Formation energy, volume per atom and density of crystals that contain boron

The table lists the formation energy, volume per atom and density of 14 crystals that contain boron, calculated with PET-OMat-S in UPET. The column for mean atomic mass is derived from the formula alone.

```
crystal           formation energy (eV/atom)  volume per atom (Å³)  density (g/cm³)  mean atomic mass (u)
Ta2B (CdI2 type)                      −0.400                 14.57           14.163                   124
Hf3VB4 (Pm)                           −0.702                 12.03           10.866                    79
TaNb3B4 (Pm-3m)                       −0.619                 12.31            8.482                    63
FeCoB2 (P2_1/m)                       −0.361                  7.85            7.217                    34
FeNi3B4 (Pm)                          −0.271                  7.99            7.150                    34
CrFeBP (Pmn2_1)                       −0.210                  9.77            6.357                    37
InBN2 (R3m)                            0.130                 10.76            5.926                    38
Mg2WB6 (P6/mmm)                       −0.179                  9.27            5.921                    33
B3SbAsN (P3m1)                         0.497                 12.88            5.224                    41
B3As3N8 (Pm)                           0.143                 10.04            4.360                    26
Al4GaBN6 (P3m1)                       −1.093                 10.08            3.741                    23
CrAl2B2 (Imm2)                         0.089                 11.63            3.642                    26
Sc4AlBN6 (P3m1)                       −1.287                 12.62            3.308                    25
SiBC (P-6m2)                           0.470                 10.18            2.768                    17
```

The highest density belongs to Ta2B, the lowest to SiBC. The mean atomic mass tends to be higher where the density is higher.

One exception: FeCoB2 has a higher density than B3SbAsN (7.217 g/cm³ against 5.224 g/cm³), while its mean atomic mass is lower (34 u against 41 u). Since density is mean atomic mass over volume per atom, B3SbAsN is less dense than FeCoB2 when its larger volume per atom (12.88 Å³ against 7.85 Å³) outweighs its heavier atoms, which is the case here. The density averages 3.564 g/cm³ over the 3 crystals that contain aluminium and 7.130 g/cm³ over all others. Whether every crystal listed can be made is not settled by these calculations. Some are known only on paper.